The values below are calculated with PBE in GPAW and cover the electron affinity and maximum atomic spin moment of 9 single layers that contain bromine. The structures come from a prior relaxation with PBEsol.

| crystal | electron affinity (eV) | max. spin moment of an atom (μB) |
|---|---|---|
| CoBr2 | 5.2 | 2.4 |
| TiCrBr2Cl4 | 4.9 | 2.8 |
| TiCrBr5Cl | 4.8 | 2.9 |
| TiCrBr6 | 4.8 | 2.9 |
| CrBr2Cl | 4.5 | 2.7 |
| CrBr3 | 4.5 | 2.7 |
| MnCdBr4 | 4.3 | 4.3 |
| MnCdBr3Cl | 4.2 | 4.3 |
| MgMnBr4 | 3.9 | 4.4 |

With 5.2 eV, CoBr2 tops the table in electron affinity, and MgMnBr4 comes last with 3.9 eV. The maximum atomic spin moment and the electron affinity run in opposite directions, with a larger maximum atomic spin moment generally going with a smaller electron affinity. The tendency does not hold for TiCrBr5Cl and CrBr2Cl. With a maximum atomic spin moment of 2.9 μB, TiCrBr5Cl exceeds CrBr2Cl (2.7 μB) in this respect, but its electron affinity of 4.8 eV is larger than that of CrBr2Cl, which is 4.5 eV. Averaged over the 3 crystals that contain manganese, the electron affinity is 4.1 eV, compared with 4.8 eV for the rest.